Crystals of two elements: density and minimum optical phonon frequency

The density and minimum optical phonon frequency below were calculated for 9 crystals of two elements with PET-OMat-S, using UPET 0.3.1.

```
crystal  structure  density (g/cm³)  min. optical phonon at Γ (cm⁻¹)
TaB2        P6/mmm             12.2                            394.4
Al2Fe       I4/mmm              4.8                            254.1
Zr4H5        P-42m              5.8                            140.2
WMo8        I4/mmm             11.1                            118.2
Ni5Pd         C2/m              9.5                             96.8
La2Pb     P6_3/mmc              8.1                             50.9
SnBi         I-4m2              8.6                             31.0
Au3Si        Fm-3m             14.7                            -53.9
PbO2        rutile              8.9                           -119.1
```

The highest density belongs to Au3Si (14.7 g/cm³), the lowest to Al2Fe (4.8 g/cm³). In this table, minimum optical phonon frequency and density show no clear relation. Imaginary frequencies are listed as negative values. Where one appears, the structure is not stable in this form.